Calculated maximum gap near the Fermi level and defect formation energy of point defects in crystals that contain titanium

All entries in the table come from r2SCAN calculations in VASP 6.6.1 and give the maximum gap near the Fermi level and defect formation energy of 9 point defects in crystals that contain titanium.

| crystal | crystal structure | defect | max. gap near the Fermi level (eV) | defect formation energy (eV) |
|---|---|---|---|---|
| TiSnS4 | Imma | Sn vacancy, cell of 35 atoms | 0.314 | 4.2 |
| Ba2TiPbO6 | P4mm | Ti interstitial, cell of 31 atoms | 1.611 | -1.7 |
| TiO2 | I4_1/amd | Ti vacancy, cell of 29 atoms | 1.669 | 6.5 |
| SrTiO3 | cubic perovskite | O interstitial, cell of 41 atoms | 1.798 | 4.0 |
| ZrTi3O8 | Pm | O vacancy (site 2 of 8), cell of 23 atoms | 2.702 | 6.4 |
| ZrHfTi2O8 | Cm | O vacancy (site 2 of 8), cell of 35 atoms | 2.709 | 6.0 |
| Zr3TiO8 | I-42m | Ti-on-Zr antisite (8-fold site), cell of 24 atoms | 2.771 | 2.5 |
| HfTiO4 | P2_1 | Hf-on-Ti antisite, cell of 24 atoms | 3.235 | -1.7 |
| Mg2TiSiO6 | R3 | Mg-on-Ti antisite, cell of 40 atoms | 3.623 | 6.9 |

Knowing the defect formation energy of a crystal here says little about its maximum gap near the Fermi level. The Sn vacancy in TiSnS4 sits at the bottom of the maximum gap near the Fermi level range with 0.314 eV, and the Mg-on-Ti antisite in Mg2TiSiO6 at the top with 3.623 eV. All defects are treated as neutral. Their energies are given for exchange of atoms with the pure elements.